# Maximum zone-centre phonon frequency without LO shift and volume per atom computed for crystals that contain oxygen

The table lists the maximum zone-centre phonon frequency without LO shift and volume per atom of 8 crystals that contain oxygen, calculated with rev-vdW-DF2 in CP2K. Unlike the other columns, the mean atomic mass is fixed by the formula alone.

| crystal | structure | mean atomic mass (u) | max. phonon at Γ, no LO shift (cm⁻¹) | volume per atom (Å³) |
|---|---|---|---|---|
| CO2 | Pnma | 14.7 | 2330.7 | 14.665 |
| MgTiO3 | R-3 | 24.0 | 685.8 | 10.522 |
| TiO2 | I4_1/amd | 26.6 | 617.8 | 11.549 |
| ZrO2 | I4_1/amd | 41.1 | 611.5 | 14.433 |
| GeSnO4 | Cmmm | 42.6 | 736.6 | 11.181 |
| CdO | wurtzite | 64.2 | 437.9 | 16.910 |
| RbLuO2 | R-3m | 73.1 | 500.7 | 18.621 |
| BaO | P6_3/mmc | 76.7 | 273.5 | 25.804 |

Of all entries, CO2 has the highest maximum zone-centre phonon frequency without LO shift (2330.7 cm⁻¹) and BaO the lowest maximum zone-centre phonon frequency without LO shift (273.5 cm⁻¹). The mean atomic mass and the maximum zone-centre phonon frequency without LO shift tend to move in opposite directions: a higher mean atomic mass usually comes with a lower maximum zone-centre phonon frequency without LO shift. GeSnO4 and TiO2 go against this tendency. GeSnO4 has the higher mean atomic mass (42.6 u against 26.6 u), yet its maximum zone-centre phonon frequency without LO shift is higher: 736.6 cm⁻¹ against 617.8 cm⁻¹.